## Crystals of three elements: mean nearest-neighbour distance and formation energy

The table holds calculated mean nearest-neighbour distance and formation energy. It covers 19 crystals of three elements. The method is revPBE, and the program is SIESTA 5.4.2. Unlike the other columns, the mean atomic mass needs no calculation. It is fixed by the formula.

| crystal | structure | mean nearest-neighbour distance (Å) | formation energy (eV/atom) | mean atomic mass (u) |
|---|---|---|---|---|
| LuInSn | Imma | 3.17 | −0.14 | 136 |
| Pb2SeS | P3m1 | 3.00 | −0.59 | 131 |
| ScCd2Ru | Heusler | 2.92 | 0.02 | 93 |
| BaPd2As2 | I4/mmm | 2.81 | −0.78 | 100 |
| ZrTiSi4 | Amm2 | 2.56 | −0.58 | 42 |
| Co9RhIr2 | P-62m | 2.53 | 0.04 | 85 |
| AlGa5P6 | Cm | 2.41 | −0.46 | 47 |
| Ni4RuSi10 | R-3m | 2.38 | −0.29 | 41 |
| HfTaC2 | R-3m | 2.27 | −0.88 | 96 |
| BiFeO3 | cubic perovskite | 2.12 | −0.99 | 63 |
| VMoN2 | P-3m1 | 2.11 | −0.81 | 44 |
| Ta2WN3 | P-62m | 2.07 | −0.91 | 98 |
| CaTi2O4 | Cmcm | 2.07 | −2.90 | 29 |
| Nb2Ge3C5 | R3m | 2.05 | 0.41 | 46 |
| Zr3SiO8 | Immm | 1.94 | −2.96 | 36 |
| FeNiO3 | R32 | 1.94 | −0.94 | 33 |
| VGaC2 | P6_3mc | 1.93 | 0.37 | 36 |
| NbMoO5 | I4mm | 1.89 | −2.07 | 38 |
| WMoO6 | P4mm | 1.82 | −2.05 | 47 |

- The mean nearest-neighbour distance ranges from 1.82 Å for WMoO6 to 3.17 Å for LuInSn.
- The mean atomic masses mostly follow the mean nearest-neighbour distances. A crystal with a larger mean nearest-neighbour distance usually has a higher mean atomic mass.
- Compare ZrTiSi4 with Ta2WN3. The mean nearest-neighbour distance of ZrTiSi4, 2.56 Å, is larger than the 2.07 Å of Ta2WN3. The mean atomic mass of ZrTiSi4, 42 u, is lower than the 98 u of Ta2WN3. This goes against the tendency.
- CaTi2O4 and WMoO6 are a further exception. CaTi2O4 has the larger mean nearest-neighbour distance, at 2.07 Å against 1.82 Å. Its mean atomic mass is still lower, at 29 u against 47 u.
- ZrTiSi4 and Co9RhIr2 have nearly the same mean nearest-neighbour distance, 2.56 Å and 2.53 Å. Their mean atomic masses differ clearly, at 42 u and 85 u.